The following values of band gaps were obtained from HSE06@PBE calculations in GPAW for 17 crystals of space group Pm that contain nitrogen. The structures entering these calculations were taken from an earlier relaxation with r2SCAN. The mean atomic mass is not a result of the calculations, but follows directly from the formula.

| crystal | mean atomic mass (u) | band gap (eV) |
|---|---|---|
| Si3Ge3N8 | 29.59 | 4.9 |
| Ge2SnN4 | 45.71 | 2.4 |
| Al2Ga3InN6 | 38.50 | 2.7 |
| Al3Ga2In3N8 | 42.31 | 2.3 |
| Si4GePbN8 | 36.02 | 3.0 |
| SiGe3Sn2N8 | 42.53 | 2.8 |
| Si2GeSn3N8 | 42.64 | 2.5 |
| ZnAl2SnN4 | 36.76 | 2.2 |
| SiGe5N8 | 35.95 | 4.0 |
| HfGe2N4 | 54.25 | 2.9 |
| KNaH4N2 | 11.77 | 3.2 |
| La2Y2N3F3 | 55.46 | 2.3 |
| HfSi5N8 | 30.78 | 4.3 |
| Si3Ge2PbN8 | 39.20 | 2.8 |
| ZnAl2GeN4 | 31.00 | 3.1 |
| Zr2As3S12N | 44.77 | 1.8 |
| ZnAl2SiN4 | 25.43 | 4.0 |

As a general tendency, the band gap is smaller where the mean atomic mass is higher. An exception is found in HfGe2N4 and ZnAl2SnN4: although the mean atomic mass of HfGe2N4 is higher (54.25 u against 36.76 u), its band gap is larger than that of ZnAl2SnN4 (2.9 eV against 2.2 eV). The band gap ranges from 1.8 eV for Zr2As3S12N to 4.9 eV for Si3Ge3N8. Separating the 8 crystals that contain silicon from the rest gives a mean band gap of 3.5 eV for the former and 2.5 eV for the latter.